The following table reports calculated maximum shift of a host atom and maximum atomic spin moment for 7 point defects in crystals that contain phosphorus, obtained with LDA in GPAW 26.7.0.

| crystal | crystal structure | defect | max. shift of a host atom (Å) | max. spin moment of an atom (μB) |
|---|---|---|---|---|
| GaP | R-3m | Ga-on-P antisite, cell of 28 atoms | 0.09 | 0.000 |
| GaBAsP | R3m | P vacancy, −1.2% biaxial strain in the (0001) plane, cell of 27 atoms | 0.46 | 0.096 |
| K5AuAsP | P6_3mc | Au vacancy, cell of 31 atoms | 0.21 | 0.142 |
| GaAlP2 | Cm | Ga vacancy (site 2 of 2), cell of 31 atoms | 0.18 | 0.153 |
| Al2PN | R3m | P vacancy, cell of 27 atoms | 0.36 | 0.113 |
| K3P | P6_3/mmc | K vacancy (9-fold site), cell of 23 atoms | 0.48 | 0.080 |
| Al3As2P | I-4m2 | P vacancy, cell of 29 atoms | 0.22 | 0.044 |

The maximum atomic spin moment does not follow the maximum shift of a host atom in any clear way across the table. The maximum atomic spin moment ranges from 0.000 μB for the Ga-on-P antisite in GaP to 0.153 μB for the Ga vacancy in GaAlP2.